### Transverse speed of sound, Young's modulus and Poisson's ratio across crystals of space group Ima2

For this table we took 10 crystals of space group Ima2 and ran PET-OMAD-S calculations in UPET to get their transverse speed of sound, Young's modulus and Poisson's ratio.

| crystal | transverse speed of sound (km/s) | Young's modulus (GPa) | Poisson's ratio |
|---|---|---|---|
| HfMoSi | 2.910 | 225.76 | 0.2789 |
| TiSnN2 | 2.728 | 107.01 | 0.3134 |
| HfTaSi | 2.725 | 236.46 | 0.2547 |
| YAlN2 | 2.718 | 87.77 | 0.3944 |
| HfWSi | 2.623 | 239.10 | 0.2876 |
| ZnBeTeSe | 2.488 | 82.71 | 0.2718 |
| ZrHfGa | 2.349 | 136.59 | 0.2848 |
| ZrSnN2 | 2.096 | 69.01 | 0.3480 |
| GaInSb2 | 2.011 | 58.14 | 0.2761 |
| HfSnN2 | 1.873 | 76.82 | 0.3475 |

Of all the crystals, HfWSi had the highest Young's modulus, 239.10 GPa, and GaInSb2 had the lowest Young's modulus, 58.14 GPa. When we lined up transverse speed of sound against Young's modulus, the crystals with a higher transverse speed of sound mostly had a higher Young's modulus too, though not in every case. Take TiSnN2 and HfWSi. TiSnN2 had a higher transverse speed of sound (2.728 km/s vs. 2.623 km/s) but a lower Young's modulus (107.01 GPa vs. 239.10 GPa), which went against the trend. The 3 crystals that contain silicon had a mean Young's modulus of 233.77 GPa, compared with 88.29 GPa for the others.